# Crystals of space group I-4m2: density and volume per atom

For 15 crystals of space group I-4m2, we collect here the density and volume per atom as obtained from PBE calculations carried out in VASP.

```
crystal     density (g/cm³)  volume per atom (Å³)
Si3GeC2                3.74                 13.38
YSnSbS4                4.33                 25.08
ZrSi2SnO8              4.89                 11.14
YNbO4                  4.55                 14.94
K2INO8                 2.67                 17.98
HfSi2PbO8              6.84                 11.54
BaGaCuP2               5.28                 20.91
CoPdB2                 8.46                  9.18
Cs2INO8                3.41                 21.72
ScSiGe                 4.29                 18.78
GaTlAsP                6.07                 26.00
Zn2HgTe2Se             6.21                 29.68
VWMo2Si8               6.71                 13.44
VAlO4                  3.77                 10.43
Hf2Ge3Sn               6.61                 29.06
```

The largest volume per atom in the table belongs to Zn2HgTe2Se (29.68 Å³), and the smallest to CoPdB2 (9.18 Å³). There is no evident connection here between the density and the volume per atom.

Density follows directly from two quantities: the mean atomic mass and the volume per atom. Dividing the first, in u, by the second, in Å³, and multiplying by 1.6605 yields g/cm³. If we separate the 5 crystals that contain silicon from the rest, their mean volume per atom is 13.66 Å³, against 20.50 Å³ for the others. Although the density of VWMo2Si8 (6.71 g/cm³) is close to that of Hf2Ge3Sn (6.61 g/cm³), the volume per atom is quite different: 13.44 Å³ for VWMo2Si8 against 29.06 Å³ for Hf2Ge3Sn.

Whether all of these crystals can be prepared is not something these calculations can show, and a number of them exist only on paper.